Density, formation energy and volume per atom in a set of crystals of space group Cm

The table below lists the density, formation energy and volume per atom of 14 crystals of space group Cm, all calculated with rev-vdW-DF2 in VASP.

| crystal | density (g/cm³) | formation energy (eV/atom) | volume per atom (Å³) |
|---|---|---|---|
| Zr4Se5S3 | 4.906 | −1.336 | 24.14 |
| MnNiI2Cl2 | 4.716 | −0.695 | 25.72 |
| Cu7GeO8 | 6.051 | −0.657 | 11.07 |
| Sn2SeS3 | 4.785 | −0.464 | 23.86 |
| Bi3SbS8 | 5.843 | −0.402 | 23.80 |
| GeSnSe2 | 5.707 | −0.358 | 25.41 |
| Sn6Se11S | 5.739 | −0.352 | 25.93 |
| GaBiTeSe2 | 6.218 | −0.342 | 30.13 |
| Bi3SbTe4S2 | 7.041 | −0.268 | 31.21 |
| Sn4SbAs3Te8S2 | 6.090 | −0.201 | 28.88 |
| Bi4Te5Se | 7.778 | −0.190 | 33.15 |
| BiSb5Te7Se2 | 6.471 | −0.167 | 31.97 |
| Ni2P2Te3S3 | 4.929 | −0.140 | 22.18 |
| Hg4Se3S | 8.326 | −0.117 | 26.71 |

In general, the density and the volume per atom go up together, although not in every case. This does not hold for Cu7GeO8 and MnNiI2Cl2, though: the density of Cu7GeO8 is higher (6.051 g/cm³ compared with 4.716 g/cm³), yet its volume per atom is smaller than that of MnNiI2Cl2 (11.07 Å³ compared with 25.72 Å³). The same thing happens with Hg4Se3S and BiSb5Te7Se2. Even though Hg4Se3S has the higher density, at 8.326 g/cm³ versus 6.471 g/cm³, its volume per atom is smaller: 26.71 Å³ for Hg4Se3S and 31.97 Å³ for BiSb5Te7Se2. Density follows directly from two numbers: the mean atomic mass in u and the volume per atom in Å³. Their ratio times 1.6605 is the density in g/cm³. The volume per atom ranges from 11.07 Å³ for Cu7GeO8 up to 33.15 Å³ for Bi4Te5Se.